**Computed lattice parameter b, density, volume per atom and lattice parameter c for crystals of space group P2_1 that contain phosphorus**

Listed here are 6 crystals of space group P2_1 that contain phosphorus together with their lattice parameter b, density, volume per atom and lattice parameter c, which were computed with SevenNet-l3i5 using SevenNet 0.13.0.

```
crystal     b (Å)  density (g/cm³)  volume per atom (Å³)  c (Å)
MgZnSi2P4  6.3153            2.745                20.395   7.83
SiGeP2O    5.8719            3.242                18.303   6.04
AlPO4      8.5226            2.063                16.362   5.17
Ni2SbPS2   5.6899            5.776                16.016   5.97
Ni2AsPS2   5.6195            5.394                14.747   5.62
LiFeP2O7   8.2437            2.921                12.232   7.02
```

At one end of the range stands AlPO4, whose lattice parameter b of 8.5226 Å is the largest in the table, and at the other end Ni2AsPS2, with 5.6195 Å. The lattice parameter b and the density tend to move in opposite directions: where the lattice parameter b is larger, the density is mostly lower. Ni2SbPS2 and Ni2AsPS2 go against this: Ni2SbPS2 has the larger lattice parameter b of the two (5.6899 Å against 5.6195 Å), yet its density is higher (5.776 g/cm³ against 5.394 g/cm³). A mean lattice parameter b of 7.5461 Å is found for the 3 crystals that contain oxygen, against 5.8749 Å for all other entries.